**Calculated density of states near the Fermi level and work function for films that contain niobium**

For 7 films that contain niobium, the density of states near the Fermi level and work function were computed at the PBEsol level with Quantum ESPRESSO 7.5. The table gives the results.

```
crystal             crystal structure                    film  DOS within 0.2 eV of the Fermi level (states/eV per atom)  work function (eV)
Nb2WMo3(010)                     Cmm2                   9.0 Å                                                       0.80                 4.6
NbO(110)                        Pm-3m                   6.9 Å                                                       0.75                 3.1
NbMo2(010)                       Fmmm                  11.3 Å                                                       0.73                 4.6
Nb3V2W3Si6Ge4(100)                  –  12 Å, V at the surface                                                       0.66                 4.1
NbN(11-20)                    WC type                   8.8 Å                                                       0.56                 4.2
TiNbO4(100)                      Cmmm                  16.6 Å                                                       0.50                 4.7
NbVN2(11-20)                    P-6m2                   8.5 Å                                                       0.38                 4.0
```

No crystal in the table exceeds the work function of TiNbO4(100), and none falls below that of NbO(110). The work function and the density of states near the Fermi level show no clear relation in this table.